# Calculated densities of states near the Fermi level of crystals of space group P-3m1

This table gives calculated values of the densities of states near the Fermi level for 6 crystals of space group P-3m1. The calculations used PBE as implemented in VASP. Before these calculations, the structures were relaxed with a different method, r2SCAN. The mean atomic mass in the table is not a result of the calculations but follows directly from the chemical formula.

```json
[
  {"crystal": "Pt3Mo2", "mean atomic mass (u)": 155.43, "DOS within 0.2 eV of the Fermi level (states/eV per atom)": 1.3},
  {"crystal": "Rh3Mo2", "mean atomic mass (u)": 100.13, "DOS within 0.2 eV of the Fermi level (states/eV per atom)": 1.4},
  {"crystal": "Ru3Mo2", "mean atomic mass (u)": 99.02, "DOS within 0.2 eV of the Fermi level (states/eV per atom)": 1.0},
  {"crystal": "HfNbAlC", "mean atomic mass (u)": 77.60, "DOS within 0.2 eV of the Fermi level (states/eV per atom)": 0.3},
  {"crystal": "NbMoN2", "mean atomic mass (u)": 54.22, "DOS within 0.2 eV of the Fermi level (states/eV per atom)": 0.4},
  {"crystal": "Ti3Nb3C4", "mean atomic mass (u)": 47.04, "DOS within 0.2 eV of the Fermi level (states/eV per atom)": 0.5}
]
```

The highest density of states near the Fermi level in the table belongs to Rh3Mo2 (1.4 states/eV per atom), the lowest to HfNbAlC (0.3 states/eV per atom). The mean atomic mass generally follows the density of states near the Fermi level. A higher density of states near the Fermi level usually comes with a higher mean atomic mass, though not in every case.

One counterexample is Ti3Nb3C4, whose density of states near the Fermi level of 0.5 states/eV per atom is higher than that of HfNbAlC (0.3 states/eV per atom), although its mean atomic mass, 47.04 u, is lower than the 77.60 u of HfNbAlC. Taking the 3 crystals that contain niobium as a group, their mean density of states near the Fermi level is 0.4 states/eV per atom. The remaining crystals average 1.2 states/eV per atom.